**Computed transverse speed of sound, volume per atom and elastic constant C12 for crystals of space group R-3m**

The table brings together 14 crystals of space group R-3m and their transverse speed of sound, volume per atom and elastic constant C12, every figure the result of a calculation with MACE-MPA-0, run in MACE.

| crystal | transverse speed of sound (km/s) | volume per atom (Å³) | C12 (GPa) |
|---|---|---|---|
| NaSbS2 | 2.5 | 23.5 | 25.6 |
| TaNbSi2 | 3.3 | 16.5 | 26.4 |
| Pb5SeS4 | 1.8 | 27.8 | 28.2 |
| CaGe2 | 2.7 | 24.0 | 29.0 |
| CaHfAs2 | 2.7 | 22.9 | 33.5 |
| Zr3HfS8 | 3.3 | 18.5 | 48.7 |
| ZnSnSe2 | 1.7 | 23.3 | 49.3 |
| SrAg4P2 | 1.7 | 20.2 | 68.2 |
| Hf2Al3Pd | 3.0 | 17.2 | 80.1 |
| YInN2 | 3.2 | 13.9 | 99.2 |
| NiCu5O8 | 2.5 | 10.2 | 125.9 |
| Ti2Co3Ag | 2.6 | 14.0 | 157.4 |
| Zr2TiMo2N5 | 3.5 | 11.1 | 174.4 |
| Al2FeCo4Mo | 2.8 | 12.1 | 180.3 |

A larger volume per atom tends to go with a lower elastic constant C12 in this table. The comparison of ZnSnSe2 with TaNbSi2 goes against the trend. With 23.3 Å³ to 16.5 Å³, ZnSnSe2 has the larger volume per atom, but with 49.3 GPa to 26.4 GPa, its elastic constant C12 is the higher of the two. Among the 3 crystals that contain sulfur, the mean elastic constant C12 comes to 34.2 GPa, whereas the other crystals average 93.1 GPa.